The table holds calculated work function and net spin moment per atom of 15 films that contain iron. Method: RPBE. Program: GPAW 26.7.0. These calculations start from structures relaxed with another method, PBEsol.

| crystal | crystal structure | film | work function (eV) | net moment per atom (μB) |
|---|---|---|---|---|
| CrFeTe2(11-20) | P-3m1 | 6.0 Å | 4.2 | 1.26 |
| FeCu(110) | P4/mmm | 7.0 Å | 4.3 | 1.37 |
| Fe3Sn(110) | Fm-3m | 6.3 Å | 4.2 | 1.84 |
| ScTaFeRu(110) | P4mm | 8.7 Å | 4.2 | 0.13 |
| FePd(110) | P4/mmm | 9.4 Å | 4.4 | 1.70 |
| FeCoPt(100) | Imm2 | 5.3 Å | 4.4 | 1.75 |
| FeCoB2(010) | – | 8 Å, Fe at the surface | 4.3 | 0.42 |
| Fe5B3P2(001) | – | 7 Å, P at the surface | 4.8 | 0.55 |
| Mn2FeCuPd2Si2(110) | – | 8 Å, Cu at the surface | 4.5 | 1.14 |
| KFe2As2(101) | I4/mmm | 7.1 Å | 3.9 | 0.62 |
| FeB(001) | – | 7 Å, B at the surface | 4.8 | 0.69 |
| Al2Fe5B3(001) | – | 7 Å, Al at the surface | 3.9 | 0.63 |
| MnFeCo2B4(010) | – | 8 Å, Mn at the surface | 4.4 | 0.51 |
| Ga2Fe5B3(001) | – | 7 Å, Ga at the surface | 4.1 | 0.67 |
| AlFeCo2(110) | – | 8 Å, Fe at the surface | 4.8 | 1.16 |

The net spin moment per atom varies without clear relation to the work function. For the 6 crystals that contain boron, the net spin moment per atom averages 0.58 μB. For the remaining crystals it averages 1.22 μB.